**Computed density and volume per atom of crystals that contain iridium**

We calculate the density and volume per atom of 12 crystals that contain iridium with PBE in CP2K 2026.2 and collect the values in the table below. The mean atomic mass is not a result of the calculations but follows from the formula.

```
crystal    structure  density (g/cm³)  mean atomic mass (u)  volume per atom (Å³)
IrSn       NiAs type             12.7                155.47                  20.3
NbIrS         Pmn2_1              9.5                105.73                  18.4
CaIrS2O         Cmcm              6.2                 62.48                  16.6
PtIr3Ge4          Pm             13.6                132.78                  16.3
CoIr2Si6       P-3m1              7.7                 67.99                  14.7
IrMoSiGe        Pmm2             11.2                 97.22                  14.4
Al4Rh3Ir       Im-3m              9.3                 76.11                  13.6
Ni3IrSi4          Pm              7.8                 60.08                  12.8
NiCu2Ir           Cm             12.5                 94.50                  12.6
Sr2TiIrO6       I4/m              6.8                 51.13                  12.4
CoIrSi2         P2_1             10.4                 76.83                  12.3
IrO2            Pa-3             12.6                 74.74                   9.9
```

Crystals with a higher mean atomic mass mostly have a higher density as well. Compare NbIrS with IrO2: NbIrS has the higher mean atomic mass (105.73 u versus 74.74 u) but the lower density (9.5 g/cm³ versus 12.6 g/cm³). We compare the two factors of the density. The mean atomic mass of NbIrS is higher, which raises its density, but its volume per atom of 18.4 Å³ exceeds the 9.9 Å³ of IrO2 by enough that NbIrS is still the less dense crystal.